For 17 crystals of two elements, the degree of spin polarisation near the Fermi level and maximum atomic spin moment were calculated with r2SCAN+rVV10 using VASP, and the results are collected below. The mean atomic mass is taken from the formulas. It is not an output of the calculations.

```
crystal	structure	degree of spin polarisation (%)	max. spin moment of an atom (μB)	mean atomic mass (u)
VPt3	Cu3Au type	64	1.675	159.05
CoPd	WC type	73	2.111	82.68
Ni3Pt	Cu3Au type	76	0.822	92.79
CoMo	CsCl type	17	1.814	77.44
Fe3Pt	Cu3Au type	75	3.060	90.65
Mn3Pt	Cu3Au type	54	3.918	89.97
VS2	P6_3/mmc	57	1.013	38.35
Co2Pd	I4/mmm	61	1.995	74.76
VGe3	Pm-3n	8	1.851	67.21
Ni3Ru5	Im-3m	17	1.256	85.18
VGa3	Pm-3n	14	2.473	65.03
Rh3Ru5	Im-3m	19	1.427	101.76
CoNi	CsCl type	74	1.964	58.81
MnPd3	Cu3Au type	34	4.131	93.55
V2O3	R-3c	100	1.900	29.98
AlCo	WC type	41	1.022	42.96
VPb3	Pm-3n	7	2.852	168.14
```

Within these crystals, the mean atomic mass gives little guide to the maximum atomic spin moment. A mean maximum atomic spin moment of 1.347 μB holds for the 3 crystals that contain nickel, compared with 2.232 μB for the remaining ones.